Calculated values for crystals of space group I4/mmm: density of states near the Fermi level, degree of spin polarisation near the Fermi level and net spin moment per atom

Collected below are the density of states near the Fermi level, degree of spin polarisation near the Fermi level and net spin moment per atom of 14 crystals of space group I4/mmm, obtained from PBE calculations carried out with GPAW 26.7.0. The mean atomic mass is not a calculated result. It follows directly from the chemical formula.

| crystal | DOS within 0.2 eV of the Fermi level (states/eV per atom) | degree of spin polarisation (%) | net moment per atom (μB) | mean atomic mass (u) |
|---|---|---|---|---|
| YFe2B2 | 0.72 | 44 | 0.270 | 44.4 |
| Ti2CrN3 | 0.37 | 15 | 0.338 | 31.6 |
| Ni3Cu | 1.22 | 68 | 0.402 | 59.9 |
| Ni2CuO3 | 0.53 | 37 | 0.552 | 38.2 |
| LuFe2B2 | 0.50 | 8 | 0.581 | 61.7 |
| CsMn2P2 | 0.65 | 67 | 0.731 | 60.9 |
| LaMn2Ge2 | 0.67 | 32 | 0.811 | 78.8 |
| Co4Cu3Ag | 0.96 | 69 | 0.871 | 66.8 |
| HfCr2CN2 | 0.58 | 64 | 0.885 | 53.8 |
| MnPd3 | 0.87 | 3 | 1.168 | 93.5 |
| MnAu2 | 0.33 | 4 | 1.345 | 149.6 |
| ScMn5Sn2C2 | 1.04 | 14 | 1.370 | 58.1 |
| CaMn2Pb2 | 0.82 | 37 | 1.448 | 112.9 |
| Fe2PdPt | 0.67 | 50 | 1.669 | 103.3 |

The largest net spin moment per atom in the table, 1.669 μB, belongs to Fe2PdPt, whereas YFe2B2 has the smallest, 0.270 μB. The table shows a general tendency for the mean atomic mass to rise with the net spin moment per atom, even if individual crystals depart from it. The tendency is not without exceptions. Thus ScMn5Sn2C2 has a larger net spin moment per atom than LaMn2Ge2 (1.370 μB against 0.811 μB), yet its mean atomic mass is lower: 58.1 u compared with 78.8 u. A further exception is provided by HfCr2CN2 and LuFe2B2. Although HfCr2CN2 has the larger net spin moment per atom (0.885 μB against 0.581 μB), its mean atomic mass is lower than that of LuFe2B2 (53.8 u against 61.7 u). Between MnAu2 and ScMn5Sn2C2, the net spin moment per atom hardly differs (1.345 μB compared with 1.370 μB), while the mean atomic mass differs markedly (149.6 u compared with 58.1 u). Of the crystals listed, 6 contain manganese. Their mean net spin moment per atom is 1.145 μB, against 0.696 μB for the remainder.